# Outward shift of the neighbours, maximum gap near the Fermi level, defect formation energy and maximum shift of a host atom of point defects in crystals that contain molybdenum

For 8 point defects in crystals that contain molybdenum, the following table gives the outward shift of the neighbours, maximum gap near the Fermi level, defect formation energy and maximum shift of a host atom as calculated with r2SCAN+rVV10 in the unnamed plane-wave code.

| crystal | crystal structure | defect | mean outward shift of neighbours (Å) | max. gap near the Fermi level (eV) | defect formation energy (eV) | max. shift of a host atom (Å) |
|---|---|---|---|---|---|---|
| WMo3Te6Se2 | P3m1 | Se-on-Te antisite (site 5 of 6), cell of 36 atoms | −0.1 | 0.4 | −0.764 | 0.074 |
| Mo2Te3Se | P3m1 | Se-on-Te antisite (site 1 of 3), cell of 24 atoms | 0.0 | 0.6 | −0.646 | 0.042 |
| WMo2Te4Se2 | P-6m2 | Mo-on-W antisite, cell of 36 atoms | 0.0 | 0.6 | −0.479 | 0.009 |
| Mo4Te4Se3S | P3m1 | Te-on-Se antisite (site 2 of 3), cell of 48 atoms | 0.1 | 0.2 | 0.605 | 0.068 |
| WMo3Te7Se | P3m1 | Te vacancy (site 7 of 7), cell of 35 atoms | −0.2 | 0.4 | 2.841 | 0.268 |
| Mo2SBr2 | Cmcm | Br-on-S antisite (6-fold site), cell of 30 atoms | 0.1 | 1.2 | 3.043 | 0.148 |
| MoO3 | P2_1/m | Mo vacancy, cell of 31 atoms | −0.6 | 1.6 | 3.147 | 1.730 |
| Ba3SrMo4O16 | P1 | O vacancy (site 7 of 16), cell of 23 atoms | 0.1 | 2.6 | 5.336 | 0.327 |

No crystal here goes above the maximum gap near the Fermi level of the O vacancy in Ba3SrMo4O16, which is 2.6 eV, or below that of the Te-on-Se antisite in Mo4Te4Se3S, which is 0.2 eV. If you sort the crystals by maximum gap near the Fermi level, the defect formation energy generally climbs along with it, if not at every single step. Not all crystals follow this pattern. The maximum gap near the Fermi level is larger for the Se-on-Te antisite in Mo2Te3Se (0.6 eV) than for the Te-on-Se antisite in Mo4Te4Se3S (0.2 eV), whereas the defect formation energy of the Se-on-Te antisite in Mo2Te3Se (−0.646 eV) is lower than that of the Te-on-Se antisite in Mo4Te4Se3S (0.605 eV). The mean maximum gap near the Fermi level is 0.4 eV among the 5 crystals that contain selenium, compared with 1.8 eV among the rest. All defects here are neutral. Their energies refer to atoms exchanged with the pure elements.